**Films that contain germanium: mean nearest-neighbour distance, work function and surface energy**

The following table collects the calculated mean nearest-neighbour distance, work function and surface energy of 8 films that contain germanium. The calculations were carried out in VASP at the PBEsol level.

| crystal | crystal structure | film | mean nearest-neighbour distance (Å) | work function (eV) | surface energy (J/m²) |
|---|---|---|---|---|---|
| CoNiSiGe(010) | Pmc2_1 | 11.7 Å | 2.2649 | 4.353 | 2.2 |
| Ni4SiGe(100) | Pmn2_1 | 5.6 Å | 2.3135 | 4.943 | 2.0 |
| Co2SiGe(100) | P2_1 | 17.9 Å | 2.3164 | 4.585 | 1.8 |
| Co3Ge2(11-20) | P-6m2 | 3.9 Å | 2.3651 | 4.852 | 1.6 |
| Co4SiGe(010) | P2_1/m | 3.7 Å | 2.3749 | 4.839 | 2.2 |
| SrNi2Ge2(100) | I4/mmm | 6.2 Å | 2.4625 | 3.652 | 1.2 |
| Ti2SiGe(010) | P-6m2 | 3.5 Å | 2.4791 | 4.476 | 1.6 |
| LaAuGe(11-20) | P6_3mc | 4.5 Å | 2.7537 | 3.871 | 1.3 |

The surface energy and the mean nearest-neighbour distance tend to move in opposite directions across the table. The tendency does not hold for Co4SiGe(010) and Co2SiGe(100). With a surface energy of 2.2 J/m², Co4SiGe(010) exceeds Co2SiGe(100) (1.8 J/m²), but the mean nearest-neighbour distance of Co4SiGe(010), 2.3749 Å, is larger than that of Co2SiGe(100), 2.3164 Å. Of the crystals listed, 5 contain silicon. Their mean surface energy is 2.0 J/m², while that of the others is 1.4 J/m².